Point defects in crystals that contain nitrogen: calculated distance to the site's neighbours and change in volume per atom

Calculated with MACE-MPA-0 in MACE, the distance to the site's neighbours and change in volume per atom of 9 point defects in crystals that contain nitrogen are collected in the table below.

| crystal | crystal structure | defect | mean distance to neighbours (Å) | change in volume (%) |
|---|---|---|---|---|
| TiMoN2 | P-6 | 11.1% Hf | 2.143 | 1.646 |
| HfN | NiAs type | 12.5% Zr, −3% biaxial strain in the (0001) plane | 2.265 | 0.271 |
| HfGeSn2N4 | Cm | V-doped, cell of 32 atoms | 1.846 | 0.241 |
| TaN | WC type | 5.56% Hf, −2.4% biaxial strain in the (0001) plane | 2.211 | 0.188 |
| ZrN | NiAs type | 5.56% Hf | 2.275 | -0.320 |
| VWN2 | P-6m2 | 11.1% Co | 2.114 | -0.429 |
| Mg3BN3 | P4/mmm | O-doped, cell of 56 atoms | 2.208 | -0.671 |
| Ti5CN4 | I4/m | 6.67% Mn | 2.098 | -1.083 |
| NaScI2N2 | P4/mbm | 12.5% S | 2.559 | -2.274 |

Of all entries, TiMoN2 with 11.1% Hf has the largest change in volume per atom at 1.646 %, while NaScI2N2 with 12.5% S has the smallest at -2.274 %. In this set, knowing the change in volume per atom of a crystal says little about its distance to the site's neighbours.